## Computed effective hole mass and mean nearest-neighbour distance across crystals of space group Imm2

For 8 crystals of space group Imm2, the effective hole mass and mean nearest-neighbour distance were calculated with r2SCAN, using the unnamed code, and the results are collected in the table. The mean atomic mass in the table is not a calculated result but follows directly from the formula.

```json
[
  {"crystal": "ZnCd2Te3", "hole mass (mₑ)": 0.216, "mean nearest-neighbour distance (Å)": 2.71, "mean atomic mass (u)": 112.2},
  {"crystal": "Cd5Se4S", "hole mass (mₑ)": 0.258, "mean nearest-neighbour distance (Å)": 2.61, "mean atomic mass (u)": 91.0},
  {"crystal": "Ga2In3N5", "hole mass (mₑ)": 0.158, "mean nearest-neighbour distance (Å)": 2.02, "mean atomic mass (u)": 55.4},
  {"crystal": "SiGeSnPbO8", "hole mass (mₑ)": 1.472, "mean nearest-neighbour distance (Å)": 1.87, "mean atomic mass (u)": 46.2},
  {"crystal": "HfSiGeSnO8", "hole mass (mₑ)": 1.557, "mean nearest-neighbour distance (Å)": 1.86, "mean atomic mass (u)": 43.8},
  {"crystal": "Al2Ga2InN5", "hole mass (mₑ)": 0.580, "mean nearest-neighbour distance (Å)": 1.95, "mean atomic mass (u)": 37.8},
  {"crystal": "ZrSiGeSnO8", "hole mass (mₑ)": 1.588, "mean nearest-neighbour distance (Å)": 1.86, "mean atomic mass (u)": 36.6},
  {"crystal": "TiSiGeSnO8", "hole mass (mₑ)": 1.551, "mean nearest-neighbour distance (Å)": 1.85, "mean atomic mass (u)": 32.9}
]
```

Of all crystals in the table, ZrSiGeSnO8 has the largest effective hole mass, at 1.588 mₑ, and Ga2In3N5 the smallest, at 0.158 mₑ. The mean nearest-neighbour distance and the effective hole mass move mostly in opposite directions: a larger mean nearest-neighbour distance usually goes with a smaller effective hole mass.

Compare ZrSiGeSnO8 with TiSiGeSnO8: although ZrSiGeSnO8 has the larger mean nearest-neighbour distance, 1.86 Å as opposed to 1.85 Å, its effective hole mass (1.588 mₑ) is larger than that of TiSiGeSnO8 (1.551 mₑ). A mean effective hole mass of 1.542 mₑ is found for the 4 crystals that contain germanium, compared with 0.303 mₑ for all others. The series TiSiGeSnO8 1.551 mₑ, ZrSiGeSnO8 1.588 mₑ, HfSiGeSnO8 1.557 mₑ shows no steady trend in effective hole mass as the changing element descends its group.